### Table of change in volume per atom and distance to the site's neighbours, mercury-doped crystals

Calculated change in volume per atom and distance to the site's neighbours for 14 mercury-doped crystals follow. Method: PET-OMat-S, program: UPET.

| crystal | crystal structure | defect | change in volume (%) | mean distance to neighbours (Å) |
|---|---|---|---|---|
| CrInH2O4 | Pm | Hg-doped, cell of 32 atoms | 1.916 | 2.35 |
| Ga2CdGeN4 | I-4 | Hg-doped, +1.5% biaxial strain in the (001) plane, cell of 32 atoms | 0.269 | 2.27 |
| AlGa2As3 | Imm2 | Hg-doped, cell of 30 atoms | 1.319 | 2.63 |
| Al2GaN3 | P3m1 | Hg-doped, cell of 24 atoms | 3.764 | 2.21 |
| AlInCu2O4 | R-3m | Hg-doped, cell of 32 atoms | 1.060 | 2.29 |
| Na3BiO4 | P2/c | Hg-doped, cell of 32 atoms | 2.308 | 2.48 |
| ScGaO3 | R3c | Hg-doped, cell of 40 atoms | 4.585 | 2.46 |
| AlGaCu2Se4 | I-4 | Hg-doped, cell of 32 atoms | 2.907 | 2.68 |
| Ga5As4P | R3m | Hg-doped, cell of 30 atoms | 1.306 | 2.60 |
| K2NaCl3 | P-3m1 | Hg-doped, cell of 24 atoms | 2.971 | 3.13 |
| Ag | fcc | Hg-doped, cell of 27 atoms | 0.819 | 2.97 |
| CaAgPO4 | Cmcm | Hg-doped, cell of 28 atoms | 2.055 | 2.63 |
| GaInP2 | R3m | Hg-doped, cell of 28 atoms | -0.097 | 2.54 |
| AlGaCu2O4 | P-3m1 | Hg-doped, cell of 32 atoms | 2.389 | 2.14 |

The largest change in volume per atom in the table belongs to Hg-doped ScGaO3 (4.585 %), the smallest to Hg-doped GaInP2 (-0.097 %). No clear link between change in volume per atom and distance to the site's neighbours appears in these data.